The table below lists the outward shift of the neighbours, maximum shift of a host atom and maximum gap near the Fermi level of 6 point defects in crystals that contain arsenic, all calculated with PBE+D3(BJ) in VASP 6.6.1.

| crystal | crystal structure | defect | mean outward shift of neighbours (Å) | max. shift of a host atom (Å) | max. gap near the Fermi level (eV) |
|---|---|---|---|---|---|
| Si3As2O9 | P6_3/m | O vacancy (next to 1 As and 1 Si), cell of 27 atoms | -0.309 | 0.403 | 3.6 |
| As2Te3 | C2/m | As-on-Te antisite (site 3 of 3), cell of 30 atoms | -0.212 | 0.233 | 0.2 |
| Sb2As2Te3Se3 | R3m | Sb vacancy (site 1 of 2), cell of 29 atoms | -0.145 | 0.323 | 0.3 |
| As2Se3 | C2/m | Se vacancy (site 3 of 3), cell of 29 atoms | -0.109 | 0.360 | 0.5 |
| HfAsI | P3m1 | I vacancy, −1% biaxial strain in the (0001) plane, cell of 26 atoms | 0.058 | 0.059 | 0.6 |
| AlAs | wurtzite | As-on-Al antisite, cell of 36 atoms | 0.132 | 0.137 | 0.8 |

- The maximum shift of a host atom and the outward shift of the neighbours tend to move in opposite directions: crystals with a larger maximum shift of a host atom usually have a smaller outward shift of the neighbours.
- The Se vacancy in As2Se3 and the As-on-Te antisite in As2Te3 go against the tendency. Although the maximum shift of a host atom of the Se vacancy in As2Se3 is larger (0.360 Å versus 0.233 Å), its outward shift of the neighbours is larger than that of the As-on-Te antisite in As2Te3 (-0.109 Å versus -0.212 Å).
- The outward shift of the neighbours is largest for the As-on-Al antisite in AlAs, at 0.132 Å, and smallest for the O vacancy in Si3As2O9, at -0.309 Å.